Calculated values of the minimum direct gap and ionisation energy are reported for 13 films with (010) faces that contain bromine. GPAW was used throughout, with HSE06@PBE as the method. All calculations were performed on geometries previously relaxed with PBEsol.

```
crystal             crystal structure                               film  minimum direct gap (eV)  ionisation energy (eV)
RbInBr4(010)                   P2_1/c                             10.8 Å                     3.74                   7.588
Cs2BrClO6(010)                     Cm                              6.4 Å                     5.94                   7.452
Li4BrCl3(010)                    C2/m                              9.1 Å                     5.88                   7.306
Li5BrCl4(010)                    Immm                              5.1 Å                     5.96                   7.118
YTlBr4(010)                      Cmmm                             15.7 Å                     4.24                   6.990
CsPbBr3(010)                     Pnma                              4.5 Å                     4.71                   6.959
Zr3Si3Br2N6F4(010)                  –             7 Å, Br at the surface                     4.29                   6.628
CdSbS2Br(010)                    C2/m                              7.8 Å                     2.66                   6.601
CsRbSiI5Br(010)                  Imm2                              7.9 Å                     1.49                   6.229
AgBi2S3Br(010)                 P2_1/m                             10.0 Å                     2.13                   5.978
Si3GeBr(010)                        –  13 Å, H-capped, Br at the surface                     1.18                   5.579
AlAuAsBr(010)                      Cc                             22.8 Å                     2.27                   5.557
Si2Ge2Br(010)                       –  13 Å, H-capped, Br at the surface                     1.13                   5.502
```

A tendency for the ionisation energy to be higher in crystals whose minimum direct gap is larger can be seen in the table. An exception is found for Li5BrCl4(010) and RbInBr4(010). The minimum direct gap of Li5BrCl4(010) is larger (5.96 eV against 3.74 eV), yet its ionisation energy is lower (7.118 eV against 7.588 eV). A further exception is found for AlAuAsBr(010) and CsRbSiI5Br(010). Although the minimum direct gap of AlAuAsBr(010) is larger (2.27 eV against 1.49 eV), its ionisation energy is lower (5.557 eV against 6.229 eV). Of all entries, RbInBr4(010) shows the highest ionisation energy (7.588 eV) and Si2Ge2Br(010) the lowest (5.502 eV).